Crystals of space group P3m1 that contain nitrogen: Young's modulus, elastic constant C44, formation energy and elastic constant C12

Calculated with PET-OMAD-S in UPET, the Young's modulus, elastic constant C44, formation energy and elastic constant C12 of 14 crystals of space group P3m1 that contain nitrogen are set out below.

| crystal | Young's modulus (GPa) | C44 (GPa) | formation energy (eV/atom) | C12 (GPa) |
|---|---|---|---|---|
| Sc2InN3 | 123.7 | 37.39 | -1.156 | 109 |
| Al3In3P2N4 | 114.1 | 38.28 | -0.359 | 88 |
| AlGa3P2N2 | 136.3 | 47.05 | -0.332 | 73 |
| Ta2Nb2CN | 222.0 | 60.01 | -0.784 | 122 |
| Ti8VAlC3N3 | 233.8 | 68.32 | -1.162 | 124 |
| Ga6PN5 | 202.6 | 73.97 | -0.454 | 111 |
| ScGaInN3 | 241.7 | 87.73 | -0.662 | 149 |
| Nb2VCN2 | 291.2 | 95.64 | -0.970 | 180 |
| NbMo2CN2 | 428.6 | 159.06 | -0.642 | 193 |
| HfTiRuN3 | 385.1 | 159.62 | -1.158 | 162 |
| Zr5HfCN5 | 352.4 | 175.48 | -1.828 | 130 |
| HfTa2CN2 | 355.5 | 186.19 | -1.198 | 152 |
| Hf2NbC2N | 408.8 | 193.37 | -1.191 | 134 |
| Ta2W3C2N3 | 532.1 | 211.35 | -0.687 | 206 |

The elastic constant C12 ranges from 73 GPa for AlGa3P2N2 to 206 GPa for Ta2W3C2N3. On the whole, a higher elastic constant C12 goes with a higher Young's modulus. One departure from the tendency involves Nb2VCN2 and Hf2NbC2N. Although Nb2VCN2 has the higher elastic constant C12 of the two, at 180 GPa against 134 GPa, its Young's modulus of 291.2 GPa is lower than the 408.8 GPa of Hf2NbC2N. The mean elastic constant C12 is 91 GPa for the 3 crystals that contain phosphorus and 151 GPa for the remainder.